Given: the mean nearest-neighbour distance and density of states near the Fermi level of 15 films with (110) faces that contain silver, as calculated with PBEsol in the unnamed code.

```
crystal        crystal structure                     film  mean nearest-neighbour distance (Å)  DOS within 0.2 eV of the Fermi level (states/eV per atom)
Zr4AgAu(110)              P4/mmm                    9.2 Å                                 2.89                                                       1.40
AlCoAgIr(110)                  –   8 Å, Ag at the surface                                 2.50                                                       1.00
Sc5NiAg4(110)                  –   9 Å, Ag at the surface                                 2.73                                                       0.98
AlCoAg(110)                 I4mm                   10.2 Å                                 2.45                                                       0.73
TiAl2Ag(110)              P4/mmm                   10.2 Å                                 2.76                                                       0.65
ZrAg5(110)                P4/mmm                    6.2 Å                                 2.83                                                       0.53
SrAg2(110)                  Imma                   10.1 Å                                 2.90                                                       0.46
ZnCuAgPt(110)               Pmm2                    4.5 Å                                 2.59                                                       0.39
Al2CuAg(110)                Pmmm                    6.1 Å                                 2.60                                                       0.36
Cd3Ag5Au(110)                  –  12 Å, Cd at the surface                                 2.86                                                       0.31
Ag8Au(110)                     –  12 Å, Ag at the surface                                 2.85                                                       0.31
AgAu5(110)                     –   8 Å, Au at the surface                                 2.76                                                       0.31
Cu7Ag2(110)                    –  11 Å, Ag at the surface                                 2.50                                                       0.29
Ag2Au7(110)                    –  13 Å, Ag at the surface                                 2.83                                                       0.28
In5AgTe3(110)                  –  12 Å, Ag at the surface                                 2.88                                                       0.18
```

The mean nearest-neighbour distance gives no clear guide to the density of states near the Fermi level here. Zr4AgAu(110) and SrAg2(110) nearly match in mean nearest-neighbour distance (2.89 Å, 2.90 Å). In density of states near the Fermi level they clearly do not (1.40 states/eV per atom, 0.46 states/eV per atom). At 2.90 Å, the mean nearest-neighbour distance of SrAg2(110) is the largest. At 2.45 Å, that of AlCoAg(110) is the smallest.